# Table of Fermi velocity and density of states near the Fermi level for crystals of two elements

The Fermi velocity and density of states near the Fermi level in this table rest on calculations with LDA in Quantum ESPRESSO 7.5 and cover 9 crystals of two elements. The crystal structures come from an earlier relaxation with a different method, PBEsol. The formula gives the mean atomic mass directly. It is not an outcome of the calculations.

| crystal | structure | mean atomic mass (u) | mean Fermi velocity (×10⁵ m/s) | DOS within 0.2 eV of the Fermi level (states/eV per atom) |
|---|---|---|---|---|
| CoPd | R-3m | 83 | 3.6 | 1.099 |
| GaSi | I-4m2 | 49 | 11.6 | 0.431 |
| WMo | Imma | 140 | 7.1 | 0.534 |
| IrW | Pmma | 188 | 5.9 | 0.611 |
| TaW2 | Fmmm | 183 | 8.1 | 0.442 |
| NbB | Cmcm | 52 | 5.9 | 0.237 |
| TaNb3 | Fm-3m | 115 | 5.3 | 1.468 |
| PtIr | R-3m | 194 | 4.9 | 1.340 |
| InAs | P4/mmm | 95 | 10.9 | 0.515 |

Of all entries, GaSi has the highest Fermi velocity (11.6 ×10⁵ m/s) and CoPd the lowest Fermi velocity (3.6 ×10⁵ m/s). As a rule, the density of states near the Fermi level is lower where the Fermi velocity is higher, with some exceptions. Compared with NbB, InAs has a higher Fermi velocity (10.9 ×10⁵ m/s against 5.9 ×10⁵ m/s) and still a density of states near the Fermi level that is higher (0.515 states/eV per atom against 0.237 states/eV per atom).